Computed volume per atom and formation energy of selected crystals of space group Imm2 that contain oxygen

The following 10 crystals of space group Imm2 that contain oxygen were calculated with MACE-MPA-0, using MACE. For each crystal the table shows the volume per atom and formation energy.

```
crystal	volume per atom (Å³)	formation energy (eV/atom)
LuYSc2O6	12.7	-3.6397
LaLuAl2O6	10.7	-3.4492
NaLaHf2O6	13.4	-3.4438
ZrHfTiO6	10.6	-3.3262
BaCaTi2O6	12.8	-3.2222
ZrHfSi2O8	10.5	-3.0246
EuGd2O3	19.8	-2.9163
Ta2AlRhO8	11.1	-2.5736
Mg3ZnO4	11.4	-2.4709
ZnCd3O4	15.0	-1.1931
```

The volume per atom is largest for EuGd2O3 (19.8 Å³) and smallest for ZrHfSi2O8 (10.5 Å³). Sorting the table by formation energy does not bring the volume per atom into any recognizable order.